## Calculated elastic constant C44, maximum zone-centre phonon frequency without LO shift, Young's modulus and elastic constant C12 of crystals that contain lanthanum

Given: the elastic constant C44, maximum zone-centre phonon frequency without LO shift, Young's modulus and elastic constant C12 of 19 crystals that contain lanthanum, as calculated with PET-OMAD-S in UPET.

\begin{tabular}{lrrrrr}
\hline
crystal & structure & C44 (GPa) & max. phonon at Γ, no LO shift (cm⁻¹) & Young's modulus (GPa) & C12 (GPa) \\
\hline
LaNi2B2C & I4/mmm & 27.98 & 1230.8 & 141.16 & 124.63 \\
La2Cu2SnPb & P-6m2 & 36.34 & 167.2 & 82.00 & 61.10 \\
NaLiLa2Se4 & P4/mmm & 10.85 & 170.2 & 50.90 & 20.33 \\
KLaTe2 & R-3m & 15.27 & 129.8 & 28.10 & 18.46 \\
LaSc2S4I & P4/mmm & 6.17 & 302.6 & 35.12 & 53.86 \\
La2PN & R-3m & 47.04 & 398.6 & 75.31 & 83.91 \\
La2Be3P4 & P-6m2 & 28.24 & 702.6 & 78.79 & 33.25 \\
RbLaCl4 & R-3m & 22.41 & 215.3 & 48.22 & 47.03 \\
LaRu2Si2 & I4/mmm & 67.81 & 380.8 & 166.14 & 125.66 \\
La2Sc2Si3 & P-6m2 & 0.70 & 359.5 & 9.62 & 60.87 \\
LiLaGe & P6\_3mc & 34.49 & 376.6 & 75.53 & 35.03 \\
LaScO3 & P-6m2 & 27.39 & 648.0 & 102.05 & 111.97 \\
LaSb2As3 & P-6m2 & 46.51 & 177.9 & 66.46 & 54.09 \\
LaZn5 & P6/mmm & 48.24 & 221.0 & 99.59 & 55.44 \\
La2Al6AgAu & P4mm & 47.62 & 336.4 & 101.43 & 57.06 \\
LaAg & CsCl type & 18.82 & 98.7 & 24.92 & 54.03 \\
La2ZnAgSb4 & P-4m2 & 26.44 & 153.2 & 70.13 & 53.06 \\
La3C2I & P-3m1 & 15.48 & 399.7 & 51.60 & 66.23 \\
RbLaS2 & R-3m & 20.28 & 201.9 & 45.72 & 25.63 \\
\hline
\end{tabular}

Of these, LaRu2Si2 has the highest Young's modulus (166.14 GPa) and La2Sc2Si3 the lowest Young's modulus (9.62 GPa). Where the elastic constant C44 is higher, the Young's modulus tends to be higher as well. La2PN breaks this tendency: its elastic constant C44 is higher than that of LaScO3 (47.04 GPa against 27.39 GPa), yet its Young's modulus is lower (75.31 GPa against 102.05 GPa).